For 9 crystals that contain molybdenum, the density of states near the Fermi level, density and volume per atom were calculated with PBEsol in VASP, and the results are collected in the table.

```
crystal  structure  DOS within 0.2 eV of the Fermi level (states/eV per atom)  density (g/cm³)  volume per atom (Å³)
Rh3Mo2       P-3m1                                                        1.3             11.6                14.343
Ta3Mo       P4/mmm                                                        1.1             15.6                16.990
Pt4Mo         I4/m                                                        0.9             19.5                14.932
Ni3Mo         Pmmn                                                        0.8              9.9                11.423
Mo2N      I4_1/amd                                                        0.7              9.7                11.787
MoSe2       rutile                                                        0.6              6.8                20.812
TaNbMo2       Cmmm                                                        0.6             11.8                16.324
Ti4MoN5       R-3m                                                        0.4              6.3                 9.402
MoC2        P6_222                                                        0.3              7.8                 8.550
```

- The density generally follows the density of states near the Fermi level. A higher density of states near the Fermi level usually comes with a higher density, though not in every case.
- The trend does not hold everywhere. Compared with Pt4Mo, Rh3Mo2 has a higher density of states near the Fermi level (1.3 states/eV per atom against 0.9 states/eV per atom), but its density is lower (11.6 g/cm³ against 19.5 g/cm³).
- Likewise, the density of Ni3Mo is lower than that of TaNbMo2 (9.9 g/cm³ and 11.8 g/cm³), even though Ni3Mo has a higher density of states near the Fermi level (0.8 states/eV per atom and 0.6 states/eV per atom).